### Data set of crystals of space group R3m: minimum direct gaps

The table below gives minimum direct gaps for 7 crystals of space group R3m, calculated with RPBE using Quantum ESPRESSO 7.5. The crystal structures were relaxed beforehand with a different method, PBE+D3(BJ). No calculation went into the mean atomic mass. It is derived from the formula of each crystal.

```
crystal  minimum direct gap (eV)  mean atomic mass (u)
InTe                        0.29                121.21
In2TeSe                     0.17                109.05
Al2TeSe                     1.41                 65.13
CaMgPI                      2.44                 55.56
MoS2                        1.77                 53.36
CaMgPBr                     2.23                 43.82
CaMgPCl                     2.15                 32.70
```

Across the table, a higher mean atomic mass tends to go with a smaller minimum direct gap. CaMgPI and CaMgPCl are an example where the tendency fails: the mean atomic mass of CaMgPI is higher (55.56 u against 32.70 u), and still its minimum direct gap, 2.44 eV, is larger than the 2.15 eV found for CaMgPCl. Of the crystals listed, CaMgPI has the largest minimum direct gap (2.44 eV) and In2TeSe the smallest (0.17 eV).